## Density, volume per atom and formation energy of crystals that contain phosphorus

Below are PBE values of density, volume per atom and formation energy for 13 crystals that contain phosphorus, obtained with the unnamed code. Mean atomic masses are taken from the formulas rather than computed.

| crystal | density (g/cm³) | volume per atom (Å³) | formation energy (eV/atom) | mean atomic mass (u) |
|---|---|---|---|---|
| CaZnPI (R3m) | 3.76 | 29.110 | -0.97 | 65.83 |
| Ga7Sb6P (R3m) | 5.17 | 28.649 | -0.17 | 89.26 |
| Al2Ga8Sb6AsP3 (P1) | 4.77 | 26.284 | -0.24 | 75.51 |
| LaTaP2I2 (R-3m) | 6.77 | 25.997 | -0.29 | 105.93 |
| BaCdPF (P4/nmm) | 5.44 | 22.888 | -1.84 | 74.93 |
| Al4AsPSe3 (P-6m2) | 3.75 | 22.162 | -0.27 | 50.08 |
| YInPt2P (P4/nmm) | 10.42 | 19.922 | -0.75 | 124.97 |
| MgGa2P2 (R-3m) | 3.79 | 19.772 | -0.40 | 45.14 |
| Mg6Zn2PN (P4/mmm) | 2.72 | 19.641 | -0.10 | 32.16 |
| CaMgV2P4 (P4/mmm) | 3.48 | 17.285 | -0.35 | 36.27 |
| LaOs4P12 (Im-3) | 7.83 | 15.860 | -0.64 | 74.80 |
| GaIn2B3P3N3 (P31m) | 4.82 | 13.388 | -0.21 | 38.89 |
| GaB5P6 (P31m) | 3.29 | 13.023 | -0.31 | 25.80 |

YInPt2P has the highest density (10.42 g/cm³), Mg6Zn2PN the lowest (2.72 g/cm³). Density and mean atomic mass tend to increase together across the table.

The trend does not hold for LaOs4P12 and Ga7Sb6P: with a higher density (7.83 g/cm³ against 5.17 g/cm³), LaOs4P12 has a lower mean atomic mass (74.80 u against 89.26 u). More room per atom (28.649 Å³, against 15.860 Å³ for LaOs4P12) makes Ga7Sb6P the less dense crystal, despite its heavier atoms. GaIn2B3P3N3 likewise departs from the trend relative to CaZnPI, combining a higher density (4.82 g/cm³ vs. 3.76 g/cm³) with a lower mean atomic mass (38.89 u vs. 65.83 u). The lower density of CaZnPI relative to GaIn2B3P3N3, despite heavier atoms, follows from its larger volume per atom: 29.110 Å³ against 13.388 Å³. Crystals that contain magnesium (3 in total) average 3.33 g/cm³ in density, the others 5.60 g/cm³.